## Change in volume per atom and distance to the site's neighbours for a set of point defects in crystals that contain germanium

For this report I calculated the change in volume per atom and distance to the site's neighbours of 12 point defects in crystals that contain germanium, using PBE in VASP 6.6.1, and the results are gathered in the table below.

| crystal | crystal structure | defect | change in volume (%) | mean distance to neighbours (Å) |
|---|---|---|---|---|
| Mg5Ge | R32 | Zn-doped, cell of 24 atoms | -1.28 | 3.08 |
| Si2GeSnC2 | P3m1 | Al-doped, cell of 24 atoms | -0.31 | 2.35 |
| SiGe7 | P3m1 | P-doped, cell of 32 atoms | 0.18 | 2.47 |
| GeSn | wurtzite | 5.56% Sb | 1.83 | 2.88 |
| Ge3N4 | P6_3/m | Ga-doped, cell of 28 atoms | 1.00 | 1.91 |
| GeSnO4 | P2_1/c | 25% In | 1.24 | 2.15 |
| SiGePbC | P3m1 | 25% Sb | 4.58 | 2.59 |
| Hf2GeO6 | C222 | 4.17% N | 0.63 | 2.03 |
| PdPt3Si3Ge | Pm | 16.7% Al | 0.23 | 2.65 |
| Si2GeSn | Pmm2 | Ga-doped, −2.4% biaxial strain in the (001) plane, cell of 32 atoms | 0.44 | 2.51 |
| GeSnSe4 | I-4 | Fe-doped, cell of 30 atoms | -2.81 | 2.33 |
| LaPt2SiGe | P4/nmm | 25% Ir | -1.59 | 2.56 |

Looking at the change in volume per atom, the two ends of the range are SiGePbC with 25% Sb at 4.58 % and Fe-doped GeSnSe4 at -2.81 %. The distance to the site's neighbours and the change in volume per atom do not appear to be related in any obvious way here. Although the distance to the site's neighbours of SiGePbC with 25% Sb (2.59 Å) is very close to that of LaPt2SiGe with 25% Ir (2.56 Å), the change in volume per atom is quite different: 4.58 % against -1.59 %.